**Results on Fermi velocities for crystals of four elements**

Calculations with PBE in SIESTA 5.4.2 have now been completed for 10 crystals of four elements, and the table presents the resulting Fermi velocities. It should be stated that the mean atomic mass follows from the formula alone and is not a calculated quantity.

\begin{tabular}{lrr}
\hline
crystal & mean atomic mass (u) & mean Fermi velocity (×10⁵ m/s) \\
\hline
NbMoSiC (P3m1) & 57 & 2.6 \\
AlInSbN (P3m1) & 69 & 4.5 \\
ZrTaCN (R3m) & 75 & 7.4 \\
NiAgAsBr (R3m) & 80 & 3.2 \\
MnFeNiPt (Pmmm) & 91 & 3.1 \\
MnFeCoPt (P4mm) & 91 & 3.2 \\
ZnPbAsP (R3m) & 95 & 4.5 \\
TaWPC (P3m1) & 102 & 2.7 \\
YNbZnPt (Pm) & 111 & 2.5 \\
ZnSnBiSb (R3m) & 129 & 8.5 \\
\hline
\end{tabular}

Among all entries, the Fermi velocity is highest for ZnSnBiSb, with 8.5 ×10⁵ m/s, and lowest for YNbZnPt, with 2.5 ×10⁵ m/s. For these crystals, Fermi velocity and mean atomic mass appear to vary independently of each other. For the 3 entries that contain platinum, the mean Fermi velocity amounts to 2.9 ×10⁵ m/s, as against 4.8 ×10⁵ m/s for the remainder.